Computed formation energy and volume per atom of crystals that contain titanium

The table below lists the formation energy and volume per atom of 10 crystals that contain titanium. I calculated all values with PET-MAD-S 1.6 in UPET.

```
crystal	structure	formation energy (eV/atom)	volume per atom (Å³)
Ti9Nb	P-6m2	0.0322	17.594
ZrTiGe2	Amm2	-0.5290	17.511
TiMo	P2_1/m	-0.1268	16.062
Ti4Si3Ge	Pmmm	-0.5203	14.854
HfTiMoSi6	P2	-0.4376	14.290
Ti2AlC	P6_3/mmc	-0.8276	13.888
ZrTiN2	P4/mmm	-1.9086	10.997
TiTaC2	R-3m	-0.9386	10.643
ZrTi3N4	I4/mmm	-1.9330	10.279
HfTi3N4	R-3m	-1.9582	10.081
```

As a tendency, the formation energy and the volume per atom rise together in this table. The tendency does not hold for HfTiMoSi6 and ZrTiGe2. The formation energy of HfTiMoSi6 is -0.4376 eV/atom and that of ZrTiGe2 is -0.5290 eV/atom, but the volume per atom of HfTiMoSi6, 14.290 Å³, is smaller than the 17.511 Å³ of ZrTiGe2. The mean volume per atom is 10.452 Å³ for the 3 crystals that contain nitrogen and 14.977 Å³ for all other crystals here. The volume per atom ranges from 10.081 Å³ for HfTi3N4 to 17.594 Å³ for Ti9Nb.